## Table of minimum direct gap and ionisation energy for films that contain phosphorus

The minimum direct gap and ionisation energy of 16 films that contain phosphorus are given in the table. All of them were obtained from calculations with PBE in GPAW.

```
crystal           crystal structure    film  minimum direct gap (eV)  ionisation energy (eV)
SrCa2BiP(110)                P4/mmm  12.3 Å                      0.6                   3.618
Hf2P2S(10-11)                 P-3m1   6.2 Å                      0.6                   3.786
Li3LaSbP(11-20)                P3m1   8.9 Å                      0.9                   3.827
BaZnPF(100)                  P4/nmm   4.2 Å                      1.2                   4.075
AlGa2SbP2(11-20)               P3m1   6.1 Å                      0.3                   4.978
Al2PN(11-20)                    R3m   8.7 Å                      1.0                   5.027
AlInSbP(11-20)                  R3m   8.6 Å                      1.1                   5.068
In5As2P3(010)                    Cm   8.6 Å                      1.0                   5.100
Al4Bi2SbP(11-20)               P3m1   4.3 Å                      1.6                   5.161
Al2SbP(010)                      Cm   6.2 Å                      0.2                   5.236
GaInP2(11-20)                   R3m   8.1 Å                      1.6                   5.265
AlGaInP3(11-20)                P3m1   8.0 Å                      1.6                   5.404
Al2InP3(11-20)                 P3m1   6.0 Å                      0.7                   5.519
AgPS3(110)                     C2/m  11.3 Å                      1.6                   5.745
Li3PSe2S2(110)                 Fmm2  14.4 Å                      2.1                   5.961
ScPO4(110)                 I4_1/amd   9.4 Å                      4.1                   7.829
```

As a rough guide, the crystals whose ionisation energy is higher are mostly also the ones whose minimum direct gap is larger. An example that does not fit is Al2SbP(010), whose ionisation energy of 5.236 eV is higher than the 4.075 eV of BaZnPF(100), while its minimum direct gap, at 0.2 eV, is smaller than the 1.2 eV of BaZnPF(100). ScPO4(110) has the highest ionisation energy in the table, at 7.829 eV. The lowest ionisation energy belongs to SrCa2BiP(110), at 3.618 eV.